The table lists mean nearest-neighbour distance and band gap for 9 crystals that contain oxygen, calculated with TPSS in VASP. Mean atomic mass is fixed by the formula and is not a calculated quantity.

| crystal | structure | mean atomic mass (u) | mean nearest-neighbour distance (Å) | band gap (eV) |
|---|---|---|---|---|
| CdO | wurtzite | 64 | 2.215 | 0.000 |
| TiRuBi2O6 | C2/m | 66 | 2.047 | 0.000 |
| TiRuSb2O6 | C2/m | 49 | 2.006 | 0.000 |
| Y6O | P-31m | 78 | 2.437 | 0.000 |
| TiGeO3 | P4mm | 34 | 1.928 | 1.570 |
| RbNbO3 | P4mm | 45 | 2.120 | 1.604 |
| SnO2 | I4_1/amd | 50 | 2.076 | 1.625 |
| Si2GeSnO8 | Imm2 | 31 | 1.810 | 2.673 |
| CaMoO4 | I4_1/amd | 33 | 1.882 | 3.827 |

In most cases, the larger the band gap, the lower the mean atomic mass. One exception: SnO2, with band gap 1.625 eV, has a mean atomic mass of 50 u, while TiGeO3, with band gap 1.570 eV, has 34 u. So SnO2 has the larger band gap but its mean atomic mass is higher.